For 10 carbon-doped crystals, the table gives the change in volume per atom and maximum gap near the Fermi level as calculated with GFN1-xTB in tblite.

| crystal | crystal structure | defect | change in volume (%) | max. gap near the Fermi level (eV) |
|---|---|---|---|---|
| BN | zinc blende | C-doped, cell of 54 atoms | 0.522 | 9.5 |
| B6PN5 | R3 | C-doped, cell of 48 atoms | 0.370 | 6.0 |
| AlB5N6 | Cm | C-doped, cell of 48 atoms | 0.459 | 3.4 |
| B2PN | P-4m2 | C-doped, cell of 32 atoms | -4.215 | 2.8 |
| B6AsP5 | Cm | C-doped, cell of 36 atoms | -3.175 | 1.9 |
| Si3Ge | R3m | C-doped, +1.5% biaxial strain in the (0001) plane, cell of 28 atoms | -2.780 | 0.4 |
| Si | R-3m | C-doped, +1% biaxial strain in the (111) plane, cell of 32 atoms | -2.103 | 0.3 |
| Si4Ge5Sn | Cm | C-doped, cell of 30 atoms | -4.959 | 0.3 |
| SiGe | P3m1 | C-doped, cell of 54 atoms | -2.174 | 0.3 |
| Si2Ge | P-3m1 | C-doped, cell of 24 atoms | -4.932 | 0.2 |

The largest change in volume per atom belongs to C-doped BN, with 0.522 %. At the other end, the change in volume per atom of C-doped Si4Ge5Sn is smallest, with -4.959 %. Crystals with a larger maximum gap near the Fermi level tend to have a larger change in volume per atom as well, although the trend is not strict. Compared with C-doped Si, C-doped B2PN has a larger maximum gap near the Fermi level (2.8 eV against 0.3 eV) but a smaller change in volume per atom (-4.215 % against -2.103 %), contrary to the trend. Averaged over the 4 crystals that contain nitrogen, the change in volume per atom is -0.716 %, compared with -3.354 % for the rest.